Each of the 11 crystals of space group R3m that contain antimony in the table was calculated with r2SCAN in VASP, and the columns give the resulting effective hole mass, minimum direct gap, density and mean nearest-neighbour distance.

```json
[
  {"crystal": "ZnInSbTe", "hole mass (mₑ)": 0.1, "minimum direct gap (eV)": 0.6, "density (g/cm³)": 5.551, "mean nearest-neighbour distance (Å)": 2.69},
  {"crystal": "Al2GaInSb4", "hole mass (mₑ)": 0.1, "minimum direct gap (eV)": 0.4, "density (g/cm³)": 4.898, "mean nearest-neighbour distance (Å)": 2.69},
  {"crystal": "Al3Ga2Sb5", "hole mass (mₑ)": 0.1, "minimum direct gap (eV)": 0.9, "density (g/cm³)": 4.703, "mean nearest-neighbour distance (Å)": 2.67},
  {"crystal": "AlGa4Sb5", "hole mass (mₑ)": 0.1, "minimum direct gap (eV)": 0.5, "density (g/cm³)": 5.237, "mean nearest-neighbour distance (Å)": 2.66},
  {"crystal": "GaSb3As4", "hole mass (mₑ)": 0.2, "minimum direct gap (eV)": 0.7, "density (g/cm³)": 4.492, "mean nearest-neighbour distance (Å)": 2.61},
  {"crystal": "Al5Sb3As2", "hole mass (mₑ)": 0.2, "minimum direct gap (eV)": 0.8, "density (g/cm³)": 4.027, "mean nearest-neighbour distance (Å)": 2.55},
  {"crystal": "Al7Sb2As5", "hole mass (mₑ)": 0.3, "minimum direct gap (eV)": 1.1, "density (g/cm³)": 3.877, "mean nearest-neighbour distance (Å)": 2.49},
  {"crystal": "Al3InSb2P2", "hole mass (mₑ)": 0.2, "minimum direct gap (eV)": 0.9, "density (g/cm³)": 3.984, "mean nearest-neighbour distance (Å)": 2.48},
  {"crystal": "Al7Sb3P4", "hole mass (mₑ)": 0.3, "minimum direct gap (eV)": 0.8, "density (g/cm³)": 3.336, "mean nearest-neighbour distance (Å)": 2.44},
  {"crystal": "Al5SbAs2P2", "hole mass (mₑ)": 0.3, "minimum direct gap (eV)": 1.2, "density (g/cm³)": 3.369, "mean nearest-neighbour distance (Å)": 2.43},
  {"crystal": "BaSbH", "hole mass (mₑ)": 0.3, "minimum direct gap (eV)": 1.3, "density (g/cm³)": 4.674, "mean nearest-neighbour distance (Å)": 2.19}
]
```

Of all entries, ZnInSbTe has the highest density, 5.551 g/cm³, and Al7Sb3P4 the lowest, 3.336 g/cm³. Most crystals with a higher density show a smaller effective hole mass, although the pattern is not strict. The tendency does not hold for BaSbH and Al3InSb2P2. With 4.674 g/cm³ against 3.984 g/cm³, BaSbH leads in density, while its effective hole mass of 0.3 mₑ is larger than the 0.2 mₑ of Al3InSb2P2.